Here you'll find 13 crystals of space group P4/mmm. For each, the elastic constant C33 and volume per atom were calculated with MACE-MPA-0 in MACE.

| crystal | C33 (GPa) | volume per atom (Å³) |
|---|---|---|
| KScTi2O6 | 401 | 11.574 |
| CoNi2PtRu4 | 396 | 13.060 |
| YSc2GaN4 | 364 | 12.172 |
| FeCu | 208 | 11.972 |
| ZnCdCu2O4 | 187 | 10.840 |
| NbAg | 185 | 17.735 |
| InAuO | 132 | 17.872 |
| ZrZn4Sb2P2 | 130 | 22.313 |
| Ba3ZnP2O | 124 | 31.125 |
| InAg6Sn | 80 | 19.271 |
| InCuSn2 | 61 | 23.490 |
| KMg4As2P | 51 | 24.628 |
| CaLi4Se2I2 | 28 | 27.510 |

The highest elastic constant C33 in the table belongs to KScTi2O6, at 401 GPa, and the lowest elastic constant C33 belongs to CaLi4Se2I2, at 28 GPa. There is a general tendency here: the elastic constant C33 is mostly lower where the volume per atom is larger. CoNi2PtRu4 and ZnCdCu2O4 go against the trend. With 13.060 Å³ against 10.840 Å³, CoNi2PtRu4 has the larger volume per atom, yet its elastic constant C33 of 396 GPa is higher than the 187 GPa of ZnCdCu2O4.

Not all of these crystals are necessarily possible to make. Calculations of this kind can't tell, and some of them exist only on paper.